The table lists the maximum instantaneous d-shell moment and maximum lasting d-shell moment of 9 crystals that contain manganese, calculated with PBEsol+DMFT in w2dynamics. All structures used here had first been relaxed with PBEsol. DMFT describes the paramagnet at 600 K.

| crystal | structure | max. instantaneous moment of a d shell (μB) | max. lasting moment of a d shell (μB) |
|---|---|---|---|
| MnAl2Si | P6_3/mmc | 1.82 | 0.2 |
| Mn4SiGe3 | R3 | 2.12 | 0.9 |
| MnCrGe | P6_3/mmc | 2.22 | 1.1 |
| RbMnP | P4/nmm | 2.57 | 1.9 |
| MnCoSn2 | Imm2 | 2.99 | 2.7 |
| TiMnCo4Si2 | P4/nmm | 3.48 | 3.3 |
| Mn3FeNi12 | Im-3m | 3.56 | 3.4 |
| MnFeRhSi | F-43m | 3.57 | 3.4 |
| KMnSb | P4/nmm | 4.70 | 4.7 |

In most cases, where the maximum instantaneous d-shell moment is larger, the maximum lasting d-shell moment is larger too. The largest maximum lasting d-shell moment in the table belongs to KMnSb, the smallest maximum lasting d-shell moment to MnAl2Si.